## Calculated density of states near the Fermi level and degree of spin polarisation near the Fermi level for crystals of space group Pmmm

Below are density of states near the Fermi level and degree of spin polarisation near the Fermi level of 10 crystals of space group Pmmm. We calculated them with VASP at the PBE level. All calculations start from structures relaxed with PBEsol. The column for mean atomic mass comes from the formula alone.

```
crystal    DOS within 0.2 eV of the Fermi level (states/eV per atom)  mean atomic mass (u)  degree of spin polarisation (%)
Cr4CN3                                                           0.8                 32.75                               41
Mn2Ni5Pt                                                         1.0                 74.80                               12
FeNiPdPt                                                         0.9                104.01                               56
FeCo2Ni                                                          1.1                 58.10                               70
FeCo2Pt                                                          1.0                 92.20                               58
Fe2Ni3Ru3                                                        1.1                 73.87                                2
FeCo2Pd                                                          1.0                 70.03                               68
Mn2Ni3Pt3                                                        0.9                108.90                               15
MnFe2Ni3                                                         1.1                 57.12                               26
MnFeNiPt                                                         1.1                 91.14                               25
```

The table shows no clear link between mean atomic mass and degree of spin polarisation near the Fermi level. FeCo2Ni has a mean atomic mass of 58.10 u and MnFe2Ni3 one of 57.12 u. Their degree of spin polarisation near the Fermi level values, 70 % and 26 %, lie well apart. The degree of spin polarisation near the Fermi level ranges from 2 % for Fe2Ni3Ru3 to 70 % for FeCo2Ni. Among the entries, 3 contain cobalt. Their degree of spin polarisation near the Fermi level averages 65 %, while the other crystals average 25 %.